We ran PBEsol calculations in the unnamed code for 12 crystals of the CsCl type and report their Poisson's ratio, lattice parameter a and bulk modulus in the following table.

<table>
<tr><th>crystal</th><th>Poisson's ratio</th><th>a (Å)</th><th>bulk modulus (GPa)</th></tr>
<tr><td>LiGd</td><td>0.24</td><td>3.69</td><td>26.86</td></tr>
<tr><td>SrCd</td><td>0.24</td><td>3.98</td><td>28.28</td></tr>
<tr><td>CaCd</td><td>0.26</td><td>3.77</td><td>35.88</td></tr>
<tr><td>MgSc</td><td>0.26</td><td>3.56</td><td>51.72</td></tr>
<tr><td>MgTi</td><td>0.30</td><td>3.32</td><td>74.96</td></tr>
<tr><td>YCu</td><td>0.29</td><td>3.42</td><td>78.24</td></tr>
<tr><td>MgAu</td><td>0.35</td><td>3.26</td><td>92.65</td></tr>
<tr><td>CdAg</td><td>0.40</td><td>3.31</td><td>98.02</td></tr>
<tr><td>CuPd</td><td>0.37</td><td>2.96</td><td>184.99</td></tr>
<tr><td>BePd</td><td>0.33</td><td>2.80</td><td>192.52</td></tr>
<tr><td>AuPt</td><td>0.43</td><td>3.18</td><td>223.19</td></tr>
<tr><td>AlIr</td><td>0.32</td><td>2.99</td><td>247.91</td></tr>
</table>

In most cases, the crystal with the higher bulk modulus also has the higher Poisson's ratio. Compare AlIr and CdAg: AlIr has a higher bulk modulus, 247.91 GPa against 98.02 GPa, and still its Poisson's ratio of 0.32 is lower than the 0.40 of CdAg.